Listed here are 8 films with (311) faces and their mean nearest-neighbour distance and surface energy, each value calculated by MACE 0.3.16 with MACE-MPA-0.

| crystal | crystal structure | film | mean nearest-neighbour distance (Å) | surface energy (J/m²) |
|---|---|---|---|---|
| Cu2O(311) | Pn-3m | 3.8 Å | 1.928 | 0.784 |
| NiSi2(311) | fluorite | 8.1 Å | 2.315 | 1.364 |
| Al2Pt(311) | antifluorite | 7.1 Å | 2.479 | 1.496 |
| Cu3Pd(311) | Cu3Au type | 5.5 Å | 2.544 | 1.540 |
| InPt3(311) | Cu3Au type | 6.0 Å | 2.714 | 1.605 |
| Pt(311) | fcc | 5.9 Å | 2.572 | 1.971 |
| AlNi3(311) | Cu3Au type | 5.3 Å | 2.445 | 2.502 |
| VIr3(311) | Cu3Au type | 5.7 Å | 2.581 | 3.038 |

On the whole, mean nearest-neighbour distance follows surface energy: the higher the surface energy, the larger the mean nearest-neighbour distance, with exceptions. AlNi3(311) and Cu3Pd(311) go against this: AlNi3(311) has the higher surface energy (2.502 J/m² against 1.540 J/m²) but the smaller mean nearest-neighbour distance (2.445 Å against 2.544 Å). Of all entries, InPt3(311) has the largest mean nearest-neighbour distance, 2.714 Å, and Cu2O(311) the smallest mean nearest-neighbour distance, 1.928 Å.